**Computed density of states near the Fermi level, formation energy and mean nearest-neighbour distance for crystals of space group C222**

Calculations with r2SCAN in the unnamed code gave the density of states near the Fermi level, formation energy and mean nearest-neighbour distance of 12 crystals of space group C222, which are listed in the table. The mean atomic mass column followed directly from each formula and was not calculated.

```
crystal   mean atomic mass (u)  DOS within 0.2 eV of the Fermi level (states/eV per atom)  formation energy (eV/atom)  mean nearest-neighbour distance (Å)
AuSn2Bi2                 170.5                                                        0.5                       0.097                                 2.95
In2AuSn2                 132.8                                                        0.4                      -0.081                                 2.87
AuSn2Sb2                 135.6                                                        0.4                       0.118                                 2.83
AuPtSn8                  134.2                                                        0.4                      -0.094                                 2.82
CuPdSn8                  112.0                                                        0.4                      -0.011                                 2.78
NiAuSn8                  120.5                                                        0.4                       0.009                                 2.73
V2Zn5Al                   57.0                                                        0.4                      -0.019                                 2.67
Ti2NbGe6                  69.4                                                        0.3                      -0.378                                 2.66
Ti2TaGe6                  79.2                                                        0.3                      -0.338                                 2.66
Ti2VGe6                   64.7                                                        0.4                      -0.304                                 2.62
HfTa2Si6                  78.8                                                        0.2                      -0.470                                 2.59
TiTa2Si6                  64.3                                                        0.2                      -0.498                                 2.56
```

A higher formation energy tended to go with a higher density of states near the Fermi level. An exception appeared between AuSn2Sb2 and AuSn2Bi2. The formation energy was 0.118 eV/atom for AuSn2Sb2 and 0.097 eV/atom for AuSn2Bi2, but the density of states near the Fermi level was 0.4 states/eV per atom and 0.5 states/eV per atom, so the density of states near the Fermi level of AuSn2Sb2 was lower. Down one group of the periodic table, the formation energy changed without a steady trend: Ti2VGe6 -0.304 eV/atom, Ti2NbGe6 -0.378 eV/atom, Ti2TaGe6 -0.338 eV/atom.